### Elastic constant C44 and elastic constant C11 of crystals of space group R-3m

Values for elastic constant C44 and elastic constant C11 of 9 crystals of space group R-3m come from PET-OMat-S calculations run in UPET.

```
crystal,C44 (GPa),C11 (GPa)
K4BeSb2,2.1,23.2
Cs4PBr,4.2,12.7
LiYS2,17.8,112.5
Al2TeS,27.2,91.8
Li2Mg4NiPt,27.4,113.2
Zr2Rh3Mo,47.8,297.0
Cu4Ru,55.6,280.2
Co2Ni4Pd,78.9,326.1
Zr2VMn4W,94.0,255.7
```

The elastic constant C44 ranges from 2.1 GPa for K4BeSb2 to 94.0 GPa for Zr2VMn4W. Crystals with a higher elastic constant C44 mostly have a higher elastic constant C11 too. Zr2VMn4W breaks the pattern relative to Zr2Rh3Mo, with a higher elastic constant C44 (94.0 GPa vs 47.8 GPa) but a lower elastic constant C11 (255.7 GPa vs 297.0 GPa).